Calculations with rVV10 in the unnamed code give the density and lattice parameter a of 17 crystals of space group P3m1 that contain carbon, collected in the table below. The column for mean atomic mass is the exception here: it is read off the formula, not computed.

```
crystal,density (g/cm³),a (Å),mean atomic mass (u)
SiC,2.852,2.82,20.0
AlBCS,2.772,2.90,20.5
Si7GeC8,3.503,3.12,22.8
Si6GeC5,3.244,3.09,25.1
AlBSeC,4.184,2.88,32.2
Si2SnC3,4.434,2.92,35.2
Ge5C7,5.188,2.98,37.3
AlBTeC,4.654,2.90,44.4
Si2GeSnC2,4.689,3.12,45.3
Ti3GeSnC3,4.750,3.60,46.4
HfSi3Ge2C2,5.765,3.24,54.0
Nb2Si3Sn2C3,5.704,3.17,54.4
Pt2Si3Sn2C3,8.015,3.26,74.8
Si4Ge5Pb2C,5.480,3.52,75.2
TaSiSnC,8.245,3.17,84.9
PtSiSnC,8.779,3.30,88.5
Pb2Te5SeC,6.977,4.23,127.0
```

As a rule, lattice parameter a and mean atomic mass rise together in this table. Not every pair fits. With a lattice parameter a of 3.12 Å, Si7GeC8 is ahead of AlBTeC at 2.90 Å, but its mean atomic mass of 22.8 u is lower than the 44.4 u of AlBTeC.

With a lattice parameter a of 3.12 Å against 3.17 Å, Si7GeC8 and TaSiSnC are close in that respect. Their mean atomic masses are not, at 22.8 u and 84.9 u. Looking at lattice parameter a alone, Pb2Te5SeC leads with 4.23 Å, and SiC trails with 2.82 Å. For lattice parameter a, the 3 crystals that contain boron average 2.89 Å, against 3.25 Å for the others.